**Calculated elastic constant C33, elastic constant C44 and volume per atom of crystals that contain palladium**

Here we list 10 crystals that contain palladium together with their elastic constant C33, elastic constant C44 and volume per atom. The values are results of MACE-MPA-0 calculations that we run in MACE 0.3.16. Unlike the other values, the mean atomic mass follows directly from the formula.

```
crystal              C33 (GPa)  C44 (GPa)  mean atomic mass (u)  volume per atom (Å³)
Cu2Au4Pd3Sn3 (P3m1)        113      20.52                132.53                20.384
NiAuPdSn (P3m1)            167      19.92                120.20                18.961
Ta8Pd (I4/mmm)             264      60.69                172.67                18.012
PdS (P4_2/m)               184      25.85                 69.24                17.998
Cu3AgPd2Sn2 (R3m)          165      10.75                 93.60                16.043
GaPd4Ge (P-6m2)            197      23.33                 94.67                15.242
Li4AlAgPd2 (R-3m)          112      11.68                 46.93                14.201
Co2Ni2PdPt3 (P4mm)         265     119.79                115.86                13.439
Co7Pd6Pt (P4/mmm)          272     121.58                 89.01                13.431
Li2Pd3SN8 (R-3m)           184      35.93                 34.09                10.535
```

For elastic constant C33, the values run between 112 GPa for Li4AlAgPd2 and 272 GPa for Co7Pd6Pt. As a rule, where the elastic constant C44 is higher, the elastic constant C33 is higher too. One departure is seen for Li2Pd3SN8, whose elastic constant C44 of 35.93 GPa is higher than the 23.33 GPa of GaPd4Ge, while its elastic constant C33 of 184 GPa is lower than the 197 GPa of GaPd4Ge. For the 3 crystals that contain tin, the mean elastic constant C33 is 148 GPa. For all others it is 211 GPa.